### Computed density and volume per atom of crystals of space group P3m1

Using VASP at the PBE+D3(BJ) level, we obtain the density and volume per atom of 10 crystals of space group P3m1, listed in the table. The mean atomic mass does not come from the calculations. It follows from the formula.

```
crystal  density (g/cm³)  volume per atom (Å³)  mean atomic mass (u)
CaBeBC              2.54                  11.8                 17.98
Al2BP               2.70                  14.7                 23.94
ScSF                3.74                  14.2                 32.00
ZnGaSiH             4.46                  15.3                 41.05
MoS2                5.19                  17.1                 53.36
CdS                 4.27                  28.1                 72.23
BiPO                7.26                  19.5                 85.32
Cd2S                5.72                  24.9                 85.63
PtSeS               9.20                  18.4                102.04
ZrBiSe3             6.51                  27.4                107.42
```

Crystals with a higher mean atomic mass mostly have a larger volume per atom as well. PtSeS departs from this tendency. Its mean atomic mass is higher than that of CdS (102.04 u against 72.23 u), but its volume per atom is smaller (18.4 Å³ against 28.1 Å³).